**A computational survey of transverse speed of sound and mean nearest-neighbour distance in crystals of space group C2/m that contain phosphorus**

Using UPET at the PET-OMAD-S level, we have calculated the transverse speed of sound and mean nearest-neighbour distance of 14 crystals of space group C2/m that contain phosphorus. The results are collected in the table below.

```
crystal       transverse speed of sound (km/s)  mean nearest-neighbour distance (Å)
K4Ag2AsP                                 1.899                               2.9026
LaAg2PS4                                 2.101                               2.5645
YAg2PS4                                  2.113                               2.5628
Ag2SbPS4                                 2.243                               2.5793
Ca6As2PI3                                2.296                               2.9609
Ca6AsP2I3                                2.376                               2.9502
Ba3SrLi4P4                               2.808                               2.7893
CaAsP2                                   2.878                               2.4160
BaSr3Li4P4                               3.074                               2.7438
Sr2CaMgCu4P4                             3.113                               2.5249
TaP2                                     3.427                               2.4462
NbAsP                                    3.632                               2.4899
NbP2                                     4.029                               2.4517
MoP2                                     4.157                               2.3804
```

Values of the transverse speed of sound range from 1.899 km/s for K4Ag2AsP to 4.157 km/s for MoP2. On the whole, the data show an inverse tendency, with a smaller mean nearest-neighbour distance mostly found alongside a higher transverse speed of sound. Ca6AsP2I3 and LaAg2PS4 run counter to this tendency. The transverse speed of sound of Ca6AsP2I3 (2.376 km/s) exceeds that of LaAg2PS4 (2.101 km/s), whereas the mean nearest-neighbour distance of Ca6AsP2I3 (2.9502 Å) is larger than that of LaAg2PS4 (2.5645 Å).